**Table of change in volume per atom, distance to the site's neighbours, substitution energy and density of states near the Fermi level for point defects in crystals that contain sodium**

The table below holds the change in volume per atom, distance to the site's neighbours, substitution energy and density of states near the Fermi level for 7 point defects in crystals that contain sodium. All values are computed with PBE in VASP.

| crystal | crystal structure | defect | change in volume (%) | mean distance to neighbours (Å) | substitution energy (eV) | DOS within 0.4 eV of the Fermi level (states/eV per atom) |
|---|---|---|---|---|---|---|
| NaFeAs | P4/nmm | W-doped, cell of 24 atoms | -1.30 | 2.6252 | 2.2 | 0.732 |
| NaAgSn | P6_3/mmc | Al-doped, cell of 36 atoms | -1.28 | 3.0858 | 0.5 | 0.378 |
| NaAg2 | cubic Laves | In-doped, cell of 24 atoms | -0.57 | 3.3411 | 0.4 | 0.314 |
| NaAu2 | cubic Laves | Cd-doped, cell of 24 atoms | -0.58 | 3.3130 | 0.7 | 0.259 |
| NaPd3O4 | Pm-3n | Hf-doped, cell of 32 atoms | 2.03 | 2.2628 | -6.0 | 0.248 |
| Na3InO2 | Pmmm | Pb-doped, cell of 24 atoms | 0.96 | 2.4432 | 0.0 | 0.238 |
| NaAlSi | Cmme | Sn-doped, −1% biaxial strain in the (110) plane, cell of 24 atoms | 1.54 | 2.7837 | 0.1 | 0.159 |

Of all the crystals here, W-doped NaFeAs has the highest substitution energy (2.2 eV) and Hf-doped NaPd3O4 the lowest substitution energy (-6.0 eV). Crystals with a higher substitution energy mostly have a smaller change in volume per atom. Cd-doped NaAu2 has a higher substitution energy than Al-doped NaAgSn (0.7 eV against 0.5 eV), yet its change in volume per atom is larger (-0.58 % against -1.28 %).

For the defects, the charge is zero and the reference for exchanged atoms is the pure elements.